Calculated effective hole mass and effective electron mass of crystals of 5 elements

This entry collects the effective hole mass and effective electron mass of 12 crystals of 5 elements. The values are results of PBEsol calculations performed with VASP.

<table>
<tr><th>crystal</th><th>structure</th><th>hole mass (mₑ)</th><th>electron mass (mₑ)</th></tr>
<tr><td>Al2GaInAs2P2</td><td>Cm</td><td>0.261</td><td>0.168</td></tr>
<tr><td>Mg7Zn2CdSe4S6</td><td>P1</td><td>0.767</td><td>0.198</td></tr>
<tr><td>Y2ScAl2GaN6</td><td>C2</td><td>0.412</td><td>0.363</td></tr>
<tr><td>AlIn4SbAsP3</td><td>P1</td><td>0.112</td><td>0.047</td></tr>
<tr><td>ZrHfInTlO6</td><td>Cm</td><td>1.797</td><td>0.766</td></tr>
<tr><td>BaGaBH2O3</td><td>P6_3/m</td><td>1.814</td><td>0.641</td></tr>
<tr><td>Na3Ta2NbB2O12</td><td>Amm2</td><td>1.857</td><td>0.640</td></tr>
<tr><td>RbGa4Tl3Te4Se4</td><td>C222</td><td>0.458</td><td>0.166</td></tr>
<tr><td>Cs4NaLiSb2Cl12</td><td>I4/mmm</td><td>0.331</td><td>0.227</td></tr>
<tr><td>BaCaZrHfO6</td><td>I-4</td><td>1.266</td><td>0.936</td></tr>
<tr><td>Ca2Mg2As2IBr</td><td>Pmm2</td><td>1.745</td><td>0.199</td></tr>
<tr><td>YAlGaBiO6</td><td>R3</td><td>1.628</td><td>0.478</td></tr>
</table>

In general, a larger effective electron mass is accompanied by a larger effective hole mass, though the relation is not strict. An exception is found in BaCaZrHfO6 and Na3Ta2NbB2O12. The effective electron mass of BaCaZrHfO6 is larger (0.936 mₑ against 0.640 mₑ), but its effective hole mass, at 1.266 mₑ, is smaller than that of Na3Ta2NbB2O12, at 1.857 mₑ.

A mean effective hole mass of 1.672 mₑ is found for the 5 crystals that contain oxygen, and one of 0.584 mₑ for all other crystals in the table. The largest effective hole mass in the table belongs to Na3Ta2NbB2O12 (1.857 mₑ). The smallest is that of AlIn4SbAsP3 (0.112 mₑ). With respect to effective electron mass, Mg7Zn2CdSe4S6 and Ca2Mg2As2IBr are almost alike, at 0.198 mₑ and 0.199 mₑ. With respect to effective hole mass, they are not: 0.767 mₑ against 1.745 mₑ.